### Results for elastic constant C33 and minimum optical phonon frequency of crystals that contain cadmium

The elastic constant C33 and minimum optical phonon frequency of 11 crystals that contain cadmium have been calculated with PET-OMat-S, using UPET 0.3.1. The results are collected in the following table.

```
crystal	structure	C33 (GPa)	min. optical phonon at Γ (cm⁻¹)
NaCdSb	P4/nmm	39	39.6
Cd4HgTe5	I-4	44	30.5
Cd4HgTe4Se	R3m	61	18.9
Cd7Te5Se2	R3m	64	16.8
Mn2CdSb	P-6m2	64	65.9
La2CdP2Te	P-6m2	82	36.8
CrCd2FePt2	R3m	90	34.2
Mg3CdTe3Se	P4/mmm	96	-75.3
Cd2WGeO6	R3	97	70.3
MgCdWGeO6	R3	127	53.0
Be3Cd2TeS4	R3m	150	29.5
```

The elastic constant C33 does not follow the minimum optical phonon frequency in any clear way here.

Negative values in the phonon table denote imaginary frequencies, which indicate that the structure is not stable in this form.